Here the calculated densities are shown for 13 crystals of space group P1. The values come from PBE calculations carried out in the unnamed code. The mean atomic mass is taken from the formula of each crystal and does not come from the calculations.

```
crystal,density (g/cm³),mean atomic mass (u)
Li2TiCoO4,4.2,23.1
Al4Ga4Si3GeO20,3.8,27.0
Mg2Zn2Si4P3N5,3.4,28.4
SiGe3N4O2,4.0,33.4
MnZnO2,5.0,38.1
Si5Ge3,3.8,44.8
SiGe3Sn4N8,5.1,52.1
AlGaIn2Se3S3,4.9,65.9
Al5Ga4In3As12,4.6,69.1
GaAuGeTeSe3,6.1,100.5
Fe4Ni3PdPt4,13.2,107.2
Ta5NbC2N,13.9,115.1
La12Mg2InPb,6.2,127.3
```

The highest density in the table belongs to Ta5NbC2N (13.9 g/cm³), and the lowest to Mg2Zn2Si4P3N5 (3.4 g/cm³). The density mostly follows the mean atomic mass, so that a higher mean atomic mass tends to come with a higher density. One exception is Si5Ge3 compared with Li2TiCoO4: its mean atomic mass is higher, 44.8 u against 23.1 u, but its density of 3.8 g/cm³ is lower than the 4.2 g/cm³ of Li2TiCoO4. Comparing Si5Ge3 with Li2TiCoO4, the heavier atoms alone would suggest a higher density for Si5Ge3. Its atoms, however, take up more room, at 19.597 Å³ per atom compared with 9.052 Å³. As density equals mean atomic mass over volume per atom, this makes Si5Ge3 the less dense crystal.